This table holds calculated values of the substitution energy, distance to the site's neighbours and change in volume per atom for 6 point defects in crystals that contain nitrogen, obtained with MACE-MPA-0 in MACE.

```
crystal    crystal structure                      defect  substitution energy (eV)  mean distance to neighbours (Å)  change in volume (%)
Zr2N                P4_2/mnm  Sn-doped, cell of 24 atoms                       2.6                             2.59                 0.593
Zr2Hf2CN3                R3m  Se-doped, cell of 32 atoms                       4.0                             2.53                 3.620
Sc2InN3                 Immm   S-doped, cell of 30 atoms                       0.9                             2.48                 3.515
Al2PN                   P3m1  Se-doped, cell of 36 atoms                      -0.1                             2.43                 1.016
Li5NCl2                 R-3m  Si-doped, cell of 32 atoms                       3.1                             2.43                 9.345
Si3Ge3N8                 P-6  In-doped, cell of 28 atoms                       5.0                             2.06                 5.091
```

Crystals with a larger change in volume per atom tend to have a higher substitution energy as well, though the relation is not strict. Compared with Sn-doped Zr2N, S-doped Sc2InN3 has a larger change in volume per atom, 3.515 % against 0.593 %, but a substitution energy that is lower, 0.9 eV against 2.6 eV. Si-doped Li5NCl2 has the largest change in volume per atom in the table, 9.345 %, and Sn-doped Zr2N has the smallest, 0.593 %.

Each defect is neutral, and its energy counts the atoms it adds or removes against the pure elements.